## Density and effective electron mass of crystals that contain sulfur

Here are 10 crystals that contain sulfur with their density and effective electron mass. Every value comes from an r2SCAN calculation in the unnamed code.

| crystal | structure | density (g/cm³) | electron mass (mₑ) |
|---|---|---|---|
| AuBiS2 | P-6m2 | 6.997 | 0.409 |
| In2Au2SeS3 | C2 | 6.494 | 0.507 |
| Zn2HgS3 | I2_12_12_1 | 6.094 | 0.128 |
| Cu2HgSiSe2S2 | Fmm2 | 5.756 | 0.141 |
| MgPbS2 | I4/mcm | 5.592 | 0.293 |
| Cd5Se4S | R3m | 5.372 | 0.104 |
| Zn4TeSe2S | I-42m | 5.176 | 0.136 |
| ZnCr2S4 | spinel | 3.950 | 0.311 |
| TiS2 | Pca2_1 | 3.556 | 1.149 |
| NaLiCu2S2 | Immm | 2.713 | 0.436 |

Plot density against effective electron mass for this set and you get a scatter without an obvious trend. Looking at effective electron mass, the range runs from 0.104 mₑ for Cd5Se4S up to 1.149 mₑ for TiS2.